The table below lists the change in volume per atom and distance to the site's neighbours of 8 point defects in crystals that contain indium, all calculated with r2SCAN in VASP 6.6.1.

\begin{tabular}{lrrrr}
\hline
crystal & crystal structure & defect & change in volume (\%) & mean distance to neighbours (Å) \\
\hline
InS & Pnnm & 12.5\% Te & -6.39 & 2.872 \\
Al2Ga3InSb6 & P3m1 & 16.7\% Hg & 0.50 & 2.785 \\
AlInAsP & R3m & Pb-doped, cell of 28 atoms & 3.03 & 2.771 \\
In3AsP2 & Pmm2 & Sn-doped, cell of 24 atoms & 2.80 & 2.761 \\
AlInS3 & P6\_3/mmc & 25\% Sn & 1.07 & 2.702 \\
AlIn3S6 & R3 & Sn-doped, cell of 30 atoms & 0.95 & 2.697 \\
GaInAs2 & R3m & Mg-doped, cell of 28 atoms & -0.80 & 2.555 \\
Ga2InAs3 & Pmm2 & Be-doped, cell of 24 atoms & -2.25 & 2.304 \\
\hline
\end{tabular}

We see no clear link between the change in volume per atom and the distance to the site's neighbours among these crystals.